The following table contains the lattice thermal conductivity at 300 K, c-axis thermal expansion coefficient at 300 K and Poisson's ratio of 6 crystals of space group P6_3/mmc. All values are calculated, using PET-OMAD-S in UPET 0.3.1.

```
crystal  lattice thermal conductivity at 300 K (W/(m K))  c-axis thermal expansion coefficient at 300 K (×10⁻⁶/K)  Poisson's ratio
Sn                                                  7.43                                                       -3             0.32
YCuO2                                              18.85                                                       12             0.31
AlAgO2                                             39.16                                                        4             0.33
AlCuO2                                             46.59                                                       -1             0.31
Si                                                 92.81                                                       -5             0.26
C                                                1597.29                                                        1             0.09
```

A higher Poisson's ratio generally goes together with a lower lattice thermal conductivity at 300 K in this table. AlAgO2 and Sn run against this tendency. AlAgO2 has the higher Poisson's ratio of the two (0.33 against 0.32), yet its lattice thermal conductivity at 300 K is higher (39.16 W/(m K) against 7.43 W/(m K)).